# Results for films that contain phosphorus: electron affinity, ionisation energy and surface energy

This memo covers 7 films that contain phosphorus. For each one the table gives electron affinity, ionisation energy and surface energy, as calculated with PBE in VASP.

| crystal | crystal structure | film | electron affinity (eV) | ionisation energy (eV) | surface energy (J/m²) |
|---|---|---|---|---|---|
| AlGaInP3(010) | Cm | 6.0 Å | 4.8 | 5.5 | 0.77 |
| Ga3Sb2P(010) | Imm2 | 6.3 Å | 4.7 | 4.8 | 0.51 |
| In5SbAs2P2(100) | Imm2 | 6.6 Å | 4.4 | 5.0 | 0.49 |
| In5As3P2(11-20) | R3m | 8.6 Å | 4.1 | 5.0 | 0.47 |
| CaGa2P2(11-20) | P6_3/mmc | 7.7 Å | 3.6 | 3.7 | 0.81 |
| BaCaGa4P4(11-20) | P-3m1 | 3.9 Å | 2.6 | 3.3 | 0.49 |
| K4ZnP2(11-20) | R-3m | 5.7 Å | 1.6 | 2.1 | 0.24 |

In most cases a higher ionisation energy goes along with a larger electron affinity. In5As3P2(11-20) and Ga3Sb2P(010) are a case where it does not hold. In5As3P2(11-20) has 5.0 eV for ionisation energy and Ga3Sb2P(010) has 4.8 eV, yet the electron affinity of In5As3P2(11-20) is smaller, at 4.1 eV against 4.7 eV. The largest electron affinity in the table belongs to AlGaInP3(010), at 4.8 eV, and the smallest to K4ZnP2(11-20), at 1.6 eV.